### Calculated distance to the site's neighbours and change in volume per atom of indium-doped crystals that contain selenium

This table collects calculated distance to the site's neighbours and change in volume per atom for 8 indium-doped crystals that contain selenium. All values come from LDA calculations carried out in VASP 6.6.1.

```
crystal	crystal structure	defect	mean distance to neighbours (Å)	change in volume (%)
NiSe	NiAs type	In-doped, cell of 32 atoms	2.649	3.76
SnPbSe2	R-3m	In-doped, cell of 28 atoms	2.982	-0.39
Sn2TeSe	R-3m	In-doped, cell of 28 atoms	3.026	-0.47
Ge3TeSeS	P3m1	In-doped, cell of 24 atoms	2.827	0.60
Cd6TeSe5	R3	In-doped, cell of 24 atoms	2.728	1.27
ZnCdSe2	R3m	In-doped, cell of 28 atoms	2.691	2.93
Mg5Te3Se2	R-3m	In-doped, cell of 30 atoms	2.925	1.36
ZnCdSeS	P3m1	In-doped, cell of 36 atoms	2.570	1.07
```

There is a general tendency for the distance to the site's neighbours to be smaller in crystals with a larger change in volume per atom. The tendency does not hold for In-doped ZnCdSe2 and In-doped ZnCdSeS. With a change in volume per atom of 2.93 %, In-doped ZnCdSe2 exceeds In-doped ZnCdSeS (1.07 %), while its distance to the site's neighbours of 2.691 Å is larger than the 2.570 Å of In-doped ZnCdSeS.